We calculated the band gap and effective electron mass of 6 crystals that contain phosphorus with LDA, using PySCF. The table collects the results. The geometries come from an earlier relaxation with r2SCAN, not from the method used for the values. The mean atomic mass is read off the formula. It is not an output of the calculations.

| crystal | band gap (eV) | electron mass (mₑ) | mean atomic mass (u) |
|---|---|---|---|
| CsKSn2P2 (P3m1) | 0.5 | 0.145 | 79 |
| Ag3PS3 (R3c) | 1.1 | 0.437 | 64 |
| CsSnP (P6_3mc) | 0.5 | 0.214 | 94 |
| HfRhP (half-Heusler) | 0.8 | 0.287 | 104 |
| Ag6AsPS6 (R3) | 1.0 | 0.439 | 68 |
| KSnP (P6_3mc) | 0.7 | 0.125 | 63 |

The effective electron mass ranges from 0.125 mₑ for KSnP up to 0.439 mₑ for Ag6AsPS6. Crystals with a larger effective electron mass mostly have a larger band gap too. KSnP and CsSnP are one counterexample. The effective electron mass of CsSnP (0.214 mₑ) is larger than that of KSnP (0.125 mₑ), but the band gap of CsSnP (0.5 eV) is smaller than that of KSnP (0.7 eV). Mean effective electron mass: 0.161 mₑ for the 3 crystals that contain tin, 0.388 mₑ for all others.